Calculated here with vdW-DF-cx in VASP: band gap and volume per atom of 9 crystals of space group R-3m that contain nitrogen, one row per crystal.

```
crystal    band gap (eV)  volume per atom (Å³)
Zr2Hf2CN3            0.0                11.907
Zr2Ti2CN3            0.0                10.887
Zr2Nb2CN3            0.0                11.437
InAuN2               0.0                12.567
Hf5SiN8              1.0                12.295
ZrNCl                1.8                17.343
InAlN2               1.9                10.495
SiGe5N8              2.1                 9.947
KN3                  4.3                20.377
```

No clear relation between band gap and volume per atom shows up in this table. Among the 3 crystals that contain carbon, the mean band gap comes to 0.0 eV, while the others have a mean of 1.9 eV.